# The distance to the site's neighbours, change in volume per atom, density of states near the Fermi level and substitution energy of magnesium-doped crystals

The table below lists the distance to the site's neighbours, change in volume per atom, density of states near the Fermi level and substitution energy of 6 magnesium-doped crystals. All values were calculated with BEEF-vdW in VASP 6.6.1.

<table>
<tr><th>crystal</th><th>crystal structure</th><th>defect</th><th>mean distance to neighbours (Å)</th><th>change in volume (%)</th><th>DOS within 0.4 eV of the Fermi level (states/eV per atom)</th><th>substitution energy (eV)</th></tr>
<tr><td>Ta</td><td>bcc</td><td>Mg-doped, cell of 32 atoms</td><td>2.9135</td><td>0.12</td><td>1.29</td><td>1.21</td></tr>
<tr><td>CaNbPd6</td><td>P4/mmm</td><td>Mg-doped, cell of 32 atoms</td><td>2.8871</td><td>−1.39</td><td>0.42</td><td>0.17</td></tr>
<tr><td>Rh</td><td>fcc</td><td>Mg-doped, cell of 27 atoms</td><td>2.7288</td><td>0.49</td><td>1.54</td><td>−0.72</td></tr>
<tr><td>InNi3Sn2</td><td>P6/mmm</td><td>Mg-doped, cell of 36 atoms</td><td>2.6833</td><td>−0.35</td><td>0.46</td><td>−0.08</td></tr>
<tr><td>AlNi</td><td>CsCl type</td><td>Mg-doped, cell of 32 atoms</td><td>2.6490</td><td>2.45</td><td>0.42</td><td>2.05</td></tr>
<tr><td>CoSi2</td><td>fluorite</td><td>Mg-doped, cell of 24 atoms</td><td>2.4354</td><td>2.32</td><td>0.45</td><td>1.26</td></tr>
</table>

Among these crystals, Mg-doped AlNi reaches the largest change in volume per atom. The crystal with the smallest change in volume per atom is Mg-doped CaNbPd6. The change in volume per atom mostly falls as the distance to the site's neighbours rises. Mg-doped Ta and Mg-doped CaNbPd6 form an exception. The distance to the site's neighbours of Mg-doped Ta (2.9135 Å) is larger than that of Mg-doped CaNbPd6 (2.8871 Å). Even so, the change in volume per atom of Mg-doped Ta (0.12 %) is larger than that of Mg-doped CaNbPd6 (−1.39 %).